### Results for point defects in crystals that contain carbon: maximum shift of a host atom and gap between filled and empty levels

Listed below are 7 point defects in crystals that contain carbon together with their maximum shift of a host atom and gap between filled and empty levels, as calculated with PBE using VASP 6.6.1.

| crystal | crystal structure | defect | max. shift of a host atom (Å) | gap between filled and empty levels (eV) |
|---|---|---|---|---|
| MgPbC2N4 | C2/m | C vacancy, cell of 31 atoms | 0.79 | 0.000 |
| Si2CN4 | Aea2 | N vacancy (3-fold site), cell of 27 atoms | 0.50 | 0.539 |
| GeSiC2 | R3m | Cu interstitial, cell of 29 atoms | 0.13 | 0.000 |
| Si4SnC5 | P3m1 | C interstitial, cell of 31 atoms | 0.62 | 0.094 |
| SiC | wurtzite | Si vacancy, cell of 35 atoms | 0.20 | 0.000 |
| Si3Sn2C5 | Cm | Sn vacancy (site 1 of 2), cell of 29 atoms | 0.19 | 0.058 |
| Na2CO3 | C2/m | O vacancy (site 1 of 2), cell of 35 atoms | 0.43 | 2.934 |

Among these crystals, the C vacancy in MgPbC2N4 has the largest maximum shift of a host atom, at 0.79 Å, and the Cu interstitial in GeSiC2 the smallest, at 0.13 Å. Knowing the maximum shift of a host atom of a crystal in this table gives no clear indication of its gap between filled and empty levels.